## Sulfur-doped crystals that contain nitrogen, calculated maximum atomic spin moment and substitution energy

For 6 sulfur-doped crystals that contain nitrogen, unnamed-code calculations at the PBEsol level give the maximum atomic spin moment and substitution energy shown below.

```json
[
  {"crystal": "BN", "crystal structure": "–", "defect": "S-doped, sheet, cell of 32 atoms", "max. spin moment of an atom (μB)": 0.04, "substitution energy (eV)": 4.75},
  {"crystal": "Ge3N4", "crystal structure": "P31c", "defect": "S-doped, cell of 28 atoms", "max. spin moment of an atom (μB)": 0.13, "substitution energy (eV)": 2.45},
  {"crystal": "Th2BrN2Cl", "crystal structure": "P2_1/m", "defect": "S-doped, cell of 24 atoms", "max. spin moment of an atom (μB)": 0.15, "substitution energy (eV)": 1.95},
  {"crystal": "SrN6", "crystal structure": "Fddd", "defect": "S-doped, cell of 42 atoms", "max. spin moment of an atom (μB)": 0.17, "substitution energy (eV)": 1.34},
  {"crystal": "TiSi2Ge3N8", "crystal structure": "Pm", "defect": "S-doped, cell of 42 atoms", "max. spin moment of an atom (μB)": 0.26, "substitution energy (eV)": 2.46},
  {"crystal": "Sr3MnN3", "crystal structure": "P6_3/m", "defect": "S-doped, cell of 28 atoms", "max. spin moment of an atom (μB)": 1.24, "substitution energy (eV)": -0.46}
]
```

A larger maximum atomic spin moment tends to go with a lower substitution energy. Against this tendency, the maximum atomic spin moment of S-doped TiSi2Ge3N8 exceeds that of S-doped Th2BrN2Cl (0.26 μB against 0.15 μB), while its substitution energy is higher: 2.46 eV against 1.95 eV. Of all entries, S-doped Sr3MnN3 has the largest maximum atomic spin moment (1.24 μB) and S-doped BN the smallest (0.04 μB).